### The mean nearest-neighbour distance and formation energy of crystals that contain titanium

In the following table you will find 12 crystals that contain titanium together with their mean nearest-neighbour distance and formation energy. All of these numbers were calculated with PBEsol in VASP.

```
crystal	structure	mean nearest-neighbour distance (Å)	formation energy (eV/atom)
HfTiH4	P4/nmm	1.9511	-0.59
Y2HfTiO7	Imma	2.0424	-3.57
TiVC	P3m1	2.0427	-0.56
SrTiBi2O6	R32	2.0594	-1.95
Ti2Mo2CN	Cmmm	2.0609	-0.77
TiTa2Mo2C5	I4/mmm	2.1398	-0.45
TiNi2IrSi4	Pm	2.3797	-0.54
HfTiSi4	P2/c	2.5550	-0.62
TiCuIrW	P4mm	2.5810	-0.09
TiTaCoRu	P4mm	2.6065	-0.39
Zr4Ti4Ag3Au	I4mm	2.8163	-0.16
Ti2HgSn	Pmmm	2.9342	-0.26
```

The mean nearest-neighbour distance ranges from 1.9511 Å for HfTiH4 to 2.9342 Å for Ti2HgSn. On the whole, the mean nearest-neighbour distance is larger where the formation energy is higher, though not in every case. Compare HfTiH4 with SrTiBi2O6. Although HfTiH4 has the higher formation energy, -0.59 eV/atom against -1.95 eV/atom, its mean nearest-neighbour distance of 1.9511 Å is smaller than that of SrTiBi2O6, 2.0594 Å. The tendency is likewise broken by TiVC and Ti2Mo2CN: the formation energy is higher for TiVC (-0.56 eV/atom) than for Ti2Mo2CN (-0.77 eV/atom), but the mean nearest-neighbour distance is smaller for TiVC (2.0427 Å) than for Ti2Mo2CN (2.0609 Å).

I should add that such calculations leave open whether each of these crystals can be made. Some of them exist only on paper.